# Gap between filled and empty levels and maximum atomic spin moment of aluminium vacancies

Here we turn to 8 aluminium vacancies, whose gap between filled and empty levels and maximum atomic spin moment were calculated with HSE06. All calculations were made in VASP, and the table below sets out the results. Before these calculations were made, the structures were relaxed with PBEsol, a different method.

```
crystal      crystal structure                                                defect  gap between filled and empty levels (eV)  max. spin moment of an atom (μB)
Al2Ga2InAs5                R3m            Al vacancy (site 1 of 2), cell of 29 atoms                                     0.000                             0.148
Al7AsP6                     Cm            Al vacancy (site 3 of 7), cell of 41 atoms                                     0.460                             0.278
Al4AsP3                     Cm            Al vacancy (site 2 of 4), cell of 31 atoms                                     0.439                             0.268
Al4Sb3As                    Cm            Al vacancy (site 4 of 4), cell of 31 atoms                                     0.000                             0.168
Al5SbAs3P                   Cm  Al vacancy (next to 2 As and 2 Sb), cell of 29 atoms                                     0.000                             0.128
AlN                zinc blende                          Al vacancy, cell of 31 atoms                                     1.357                             0.471
Al2GaN3                   P3m1            Al vacancy (site 4 of 4), cell of 47 atoms                                     0.926                             0.533
GaAl3N4                  P-43m                          Al vacancy, cell of 31 atoms                                     1.177                             0.475
```

If we separate the 3 crystals that contain nitrogen from the rest, the mean gap between filled and empty levels is 1.153 eV in the first group and 0.180 eV in the second. Crystals with a larger maximum atomic spin moment tend to have a larger gap between filled and empty levels as well, though the rule is not without exceptions. Compare the Al vacancy in Al2GaN3 with the Al vacancy in AlN. The maximum atomic spin moment is 0.533 μB for the Al vacancy in Al2GaN3 and 0.471 μB for the Al vacancy in AlN, so that of the Al vacancy in Al2GaN3 is larger. Even so, the gap between filled and empty levels of the Al vacancy in Al2GaN3, 0.926 eV, is smaller than that of the Al vacancy in AlN, 1.357 eV.